# Point defects in crystals that contain fluorine: gap between filled and empty levels and change in volume per atom

Calculations with PBE in the unnamed code gave the gap between filled and empty levels and change in volume per atom of 8 point defects in crystals that contain fluorine, which are collected in the table.

```
crystal	crystal structure	defect	gap between filled and empty levels (eV)	change in volume (%)
CaMnF4	I4/mcm	Ba-doped, cell of 24 atoms	2.22	8.1
AgHF2	R-3m	Cl-doped, cell of 32 atoms	1.69	4.1
SrCa2F6	I4/mmm	10% In	0.39	0.8
Y4As3F3	P2/m	16.7% O	0.00	-0.8
KCaCO3F	P-6m2	Ba-doped, cell of 28 atoms	0.00	2.3
ZnF2	rutile	Al-doped, cell of 48 atoms	0.00	0.3
LuYSe2F2	R-3m	Zr-doped, cell of 24 atoms	0.00	-1.6
ZrZnF6	Fm-3m	16.7% O	0.00	1.5
```

A larger change in volume per atom mostly goes together with a larger gap between filled and empty levels in this table. One departure from this concerns Ba-doped KCaCO3F and SrCa2F6 with 10% In. Although the change in volume per atom of Ba-doped KCaCO3F is larger, at 2.3 % against 0.8 %, its gap between filled and empty levels is smaller, at 0.00 eV against 0.39 eV.